Maximum zone-centre phonon frequency without LO shift and minimum optical phonon frequency calculated for crystals that contain bismuth

The following table contains maximum zone-centre phonon frequency without LO shift and minimum optical phonon frequency for 13 crystals that contain bismuth. The values were calculated with SevenNet 0.13.0 at the SevenNet-l3i5 level.

```json
[
  {"crystal": "Ba6Na2BiSbO12", "structure": "R-3", "max. phonon at Γ, no LO shift (cm⁻¹)": 557, "min. optical phonon at Γ (cm⁻¹)": 73},
  {"crystal": "SnPbBi2O6", "structure": "Pmm2", "max. phonon at Γ, no LO shift (cm⁻¹)": 594, "min. optical phonon at Γ (cm⁻¹)": -160},
  {"crystal": "FeRuBi2O6", "structure": "R3", "max. phonon at Γ, no LO shift (cm⁻¹)": 529, "min. optical phonon at Γ (cm⁻¹)": 78},
  {"crystal": "YAl2BiO6", "structure": "I-42m", "max. phonon at Γ, no LO shift (cm⁻¹)": 732, "min. optical phonon at Γ (cm⁻¹)": -151},
  {"crystal": "KNb2BiO6", "structure": "Amm2", "max. phonon at Γ, no LO shift (cm⁻¹)": 540, "min. optical phonon at Γ (cm⁻¹)": -26},
  {"crystal": "Ca2TaBiO6", "structure": "I4/m", "max. phonon at Γ, no LO shift (cm⁻¹)": 775, "min. optical phonon at Γ (cm⁻¹)": -198},
  {"crystal": "MgBi2O6", "structure": "C2/m", "max. phonon at Γ, no LO shift (cm⁻¹)": 631, "min. optical phonon at Γ (cm⁻¹)": -143},
  {"crystal": "GaPd3BiS2", "structure": "R-3m", "max. phonon at Γ, no LO shift (cm⁻¹)": 307, "min. optical phonon at Γ (cm⁻¹)": -53},
  {"crystal": "BiSbO4", "structure": "Cmmm", "max. phonon at Γ, no LO shift (cm⁻¹)": 672, "min. optical phonon at Γ (cm⁻¹)": 91},
  {"crystal": "ZrPbBi2O6", "structure": "I-42m", "max. phonon at Γ, no LO shift (cm⁻¹)": 578, "min. optical phonon at Γ (cm⁻¹)": -259},
  {"crystal": "BiAsO4", "structure": "Cmmm", "max. phonon at Γ, no LO shift (cm⁻¹)": 649, "min. optical phonon at Γ (cm⁻¹)": 63},
  {"crystal": "GaPb2BiO6", "structure": "Fm-3m", "max. phonon at Γ, no LO shift (cm⁻¹)": 694, "min. optical phonon at Γ (cm⁻¹)": -197},
  {"crystal": "Al4GaBi3O12", "structure": "R3", "max. phonon at Γ, no LO shift (cm⁻¹)": 729, "min. optical phonon at Γ (cm⁻¹)": 75}
]
```

Of all entries, the maximum zone-centre phonon frequency without LO shift is highest for Ca2TaBiO6 (775 cm⁻¹) and lowest for GaPd3BiS2 (307 cm⁻¹). Within this set of crystals, the minimum optical phonon frequency shows no evident dependence on the maximum zone-centre phonon frequency without LO shift. The maximum zone-centre phonon frequency without LO shift of YAl2BiO6 (732 cm⁻¹) is nearly the same as that of Al4GaBi3O12 (729 cm⁻¹), but the minimum optical phonon frequency differs clearly: -151 cm⁻¹ against 75 cm⁻¹. The phonon frequencies are tabulated with imaginary values given a negative sign. Any such value is to be read as a sign that the structure cannot remain stable in this form. It cannot be concluded from calculations of this kind that all of these crystals can be made. Some exist only on paper.